### Table of maximum atomic spin moment and formation energy for crystals of space group Pc

Calculations with PBE+U, run in VASP, provide the maximum atomic spin moment and formation energy of the 7 crystals of space group Pc below. The calculations do not produce the mean atomic mass. The formula alone determines it.

| crystal | max. spin moment of an atom (μB) | mean atomic mass (u) | formation energy (eV/atom) |
|---|---|---|---|
| Na6TiVO7 | 0.9 | 23.2 | -2.316 |
| K6TiCrO7 | 1.9 | 29.8 | -2.248 |
| Na6TiCrO7 | 1.9 | 23.3 | -2.221 |
| Rb6TiCrO7 | 1.9 | 48.3 | -2.206 |
| Cs6TiCrO7 | 2.0 | 67.3 | -2.197 |
| Na2MnGeO4 | 4.6 | 29.7 | -2.120 |
| CoAu2SiO4 | 2.7 | 68.1 | -1.470 |

CoAu2SiO4 shows the highest formation energy in the table, at -1.470 eV/atom, while Na6TiVO7 shows the lowest formation energy, at -2.316 eV/atom. In most pairs of crystals, the one with the larger maximum atomic spin moment also has the higher formation energy. Compared with CoAu2SiO4, Na2MnGeO4 has a larger maximum atomic spin moment (4.6 μB against 2.7 μB) and still a formation energy that is lower (-2.120 eV/atom against -1.470 eV/atom). The 4 crystals that contain chromium have a mean formation energy of -2.218 eV/atom, the others a mean of -1.969 eV/atom.

These calculations say nothing about whether every crystal listed here can be made, and some are known only on paper.